The data set covers 8 films that contain tellurium. For each crystal it gives minimum direct gap, ionisation energy and electron affinity, calculated with rev-vdW-DF2 using CP2K 2026.2. Before these calculations, all structures had been relaxed with PBEsol.

| crystal | crystal structure | film | minimum direct gap (eV) | ionisation energy (eV) | electron affinity (eV) |
|---|---|---|---|---|---|
| BaAl2Te4(100) | I422 | 4.2 Å | 2.058 | 5.26 | 3.30 |
| LiBiTeSe(100) | Pmn2_1 | 4.4 Å | 1.253 | 5.00 | 3.75 |
| Cd5TeSe2S2(100) | Imm2 | 4.3 Å | 2.005 | 5.84 | 3.84 |
| Ge4SnTe5(010) | Cm | 8.4 Å | 0.618 | 4.59 | 4.04 |
| GeSnTe2(010) | Cm | 8.6 Å | 0.634 | 4.56 | 4.04 |
| GeSnSb2Te3Se2(010) | Cm | 11.8 Å | 0.593 | 4.67 | 4.08 |
| Cu2GeTe3(100) | Imm2 | 4.3 Å | 0.477 | 4.56 | 4.08 |
| CdHgTeSe(11-20) | R3m | 8.9 Å | 0.782 | 5.31 | 4.52 |

Crystals with a larger electron affinity mostly have a smaller minimum direct gap. CdHgTeSe(11-20) and Ge4SnTe5(010) run against this tendency. The electron affinity of CdHgTeSe(11-20) is larger, at 4.52 eV against 4.04 eV. Yet its minimum direct gap is larger, at 0.782 eV against 0.618 eV. The electron affinity ranges from 3.30 eV for BaAl2Te4(100) to 4.52 eV for CdHgTeSe(11-20).